We use VASP to calculate, with PBEsol, the band gap, volume per atom and formation energy of 18 crystals of space group P1. The table collects the results. The formula gives the mean atomic mass directly, independent of the calculations.

```
crystal,band gap (eV),mean atomic mass (u),volume per atom (Å³),formation energy (eV/atom)
AlGa3In2Sb3As3,0.00,88,27.50,-0.1570
Ga2In6Te6SeS,0.00,107,26.66,-0.2889
Mg2InCuSe4,0.00,68,25.15,-0.7681
Ga4In2SbAs3P2,0.22,76,24.40,-0.2465
Na10In2Se3S5,1.76,43,24.08,-1.0012
ZrCdAu6SeS5,0.47,116,23.26,-0.2787
PdPt3Te7Se,0.00,139,23.18,-0.2977
Al2Ga4As5P,1.03,62,22.30,-0.3582
Zn2CdHg2PbS6,0.68,87,20.97,-0.4039
AlGa10SbP12,0.26,51,20.61,-0.3080
CrWMo2O12,1.20,39,13.29,-1.9403
Nb4As3PO16,2.38,37,13.03,-2.1462
Na2CaZrO4,3.42,30,12.92,-2.7232
Li4GeSn3N4O4,1.84,36,12.44,-1.0731
Ta3NbO10,2.94,57,11.99,-2.8735
Zn4Si2GeSnN8,1.88,39,11.27,-0.5422
ScAl4GaIn2O12,3.09,32,11.24,-2.6273
ScAlGa2O6,3.03,31,10.81,-2.6120
```

The volume per atom ranges from 10.81 Å³ for ScAlGa2O6 to 27.50 Å³ for AlGa3In2Sb3As3. Crystals with a larger band gap mostly have a smaller volume per atom. The tendency fails for Na10In2Se3S5 against AlGa10SbP12: the band gap of Na10In2Se3S5 is larger (1.76 eV versus 0.26 eV), and still its volume per atom is larger (24.08 Å³ versus 20.61 Å³). If we take the 7 crystals that contain oxygen, their volume per atom averages 12.25 Å³. The rest average 22.67 Å³. Measured band gaps are usually larger than those that PBEsol gives.